## Calculated volume per atom, density and band gap for crystals that contain iodine

For 6 crystals that contain iodine, I give the volume per atom, density and band gap below. These are calculated values, obtained with PBE as implemented in the unnamed plane-wave code. The column for mean atomic mass is derived from each formula, not computed.

| crystal | structure | volume per atom (Å³) | density (g/cm³) | band gap (eV) | mean atomic mass (u) |
|---|---|---|---|---|---|
| Cd3I | Cu3Au type | 30.1 | 6.409 | 0.0 | 116.0 |
| As2I | R-3m | 29.4 | 5.216 | 0.0 | 92.2 |
| NaAg2I3 | P6/mmm | 37.5 | 4.570 | 0.1 | 103.2 |
| Cs3Sc2I9 | P6_3/mmc | 47.8 | 4.044 | 2.1 | 116.5 |
| NaBI4 | I-42m | 45.8 | 3.275 | 2.8 | 90.2 |
| KBaI3 | cubic perovskite | 60.7 | 3.050 | 3.1 | 111.4 |

On the whole, a larger band gap mostly comes with a lower density here.

Band gaps calculated with PBE are usually smaller than measured ones. I expect slightly too large volumes from PBE, and therefore slightly too low densities.